### Crystals that contain oxygen and their band gaps

The table holds calculated band gaps. It covers 9 crystals that contain oxygen. The calculations used HSE06 in the unnamed code. Structures: relaxed first with rVV10, a separate method. Mean atomic mass comes from the chemical formula alone, not from the calculations.

```
crystal,band gap (eV),mean atomic mass (u)
SnO (P4/nmm),0.784,67.4
SnO (wurtzite),1.764,67.4
CdO (P4/nmm),0.000,64.2
GeSnO2 (Pmn2_1),2.088,55.8
ZnSnO2 (Pmma),0.679,54.0
HfNb2Ge3O9 (P4mm),0.000,48.4
ZnGe2SnO5 (P3m1),0.000,45.5
Zn3GeO4 (R3m),1.243,41.6
FeH2O2 (P-3m1),2.567,18.0
```

No consistent relation between the mean atomic mass and the band gap appears in this set.